# Young's modulus, bulk modulus and minimum optical phonon frequency of crystals that contain nickel

Below are calculated values of Young's modulus, bulk modulus and minimum optical phonon frequency for 11 crystals that contain nickel. The calculations used PET-OMat-S in UPET.

| crystal | Young's modulus (GPa) | bulk modulus (GPa) | min. optical phonon at Γ (cm⁻¹) |
|---|---|---|---|
| Co3Ni3Ru2 (P-4m2) | 237.15 | 172 | 133.8 |
| Ni3PdPt2Si2 (Pm) | 136.14 | 193 | 59.2 |
| NiPdSi2 (Pmm2) | 143.09 | 160 | 142.8 |
| MgNiSe2 (Cm) | 34.90 | 48 | 39.5 |
| NiMoP2 (P-3m1) | 257.58 | 187 | 153.1 |
| TiNi2WSi4 (P2/m) | 192.29 | 159 | 85.3 |
| Li2Co3Ni3C2 (P-4m2) | 209.06 | 170 | 104.0 |
| Ni2HgSn (P-6m2) | 118.90 | 107 | 44.8 |
| Ta6AlNi (Pm-3) | 210.19 | 174 | 74.6 |
| Mn2FeNi12Pd (Pmmm) | 222.38 | 179 | 133.1 |
| NiAuSnBi (P3m1) | 74.14 | 85 | 75.3 |

Sorting by minimum optical phonon frequency roughly sorts by Young's modulus in the same direction. The match is not exact. NiPdSi2 and Ta6AlNi do not fit the tendency. The minimum optical phonon frequency is 142.8 cm⁻¹ for NiPdSi2 and 74.6 cm⁻¹ for Ta6AlNi. The Young's modulus is 143.09 GPa for NiPdSi2 and 210.19 GPa for Ta6AlNi, so the Young's modulus of NiPdSi2 is lower. NiMoP2 has the highest minimum optical phonon frequency in the table, at 153.1 cm⁻¹. MgNiSe2 has the lowest, at 39.5 cm⁻¹. Ta6AlNi and NiAuSnBi match closely in minimum optical phonon frequency (74.6 cm⁻¹, 75.3 cm⁻¹). Their Young's modulus values of 210.19 GPa and 74.14 GPa do not.

Calculations of this kind do not show whether all of these crystals can be made. Some exist only on paper.